Computed mean nearest-neighbour distance, work function and band gap of selected films with (11-20) faces that contain sulfur

The table lists the mean nearest-neighbour distance, work function and band gap of 10 films with (11-20) faces that contain sulfur, calculated with r2SCAN in the unnamed code.

| crystal | crystal structure | film | mean nearest-neighbour distance (Å) | work function (eV) | band gap (eV) |
|---|---|---|---|---|---|
| Sn2SeS(11-20) | R-3m | 6.3 Å | 2.770 | 4.15 | 0.0 |
| Cd4TeS3(11-20) | R-3m | 9.7 Å | 2.666 | 5.00 | 0.0 |
| CsCrS2(11-20) | R-3m | 3.7 Å | 2.614 | 3.06 | 0.0 |
| Zr2S(11-20) | CdI2 type | 7.0 Å | 2.534 | 3.31 | 0.0 |
| Sc3S2(11-20) | R-3m | 5.3 Å | 2.501 | 2.99 | 0.0 |
| NbS(11-20) | NiAs type | 9.8 Å | 2.456 | 3.94 | 0.0 |
| Ti2SeS(11-20) | P-6m2 | 6.6 Å | 2.393 | 4.02 | 0.0 |
| Ta2CS(11-20) | R-3m | 4.9 Å | 2.230 | 3.93 | 0.0 |
| NiS(11-20) | R3m | 9.4 Å | 2.193 | 5.50 | 0.0 |
| Ti2CS(11-20) | P6_3/mmc | 7.9 Å | 2.163 | 3.81 | 0.0 |

The mean nearest-neighbour distance and the work function show no consistent connection here. Range of the mean nearest-neighbour distance: from 2.163 Å for Ti2CS(11-20) to 2.770 Å for Sn2SeS(11-20).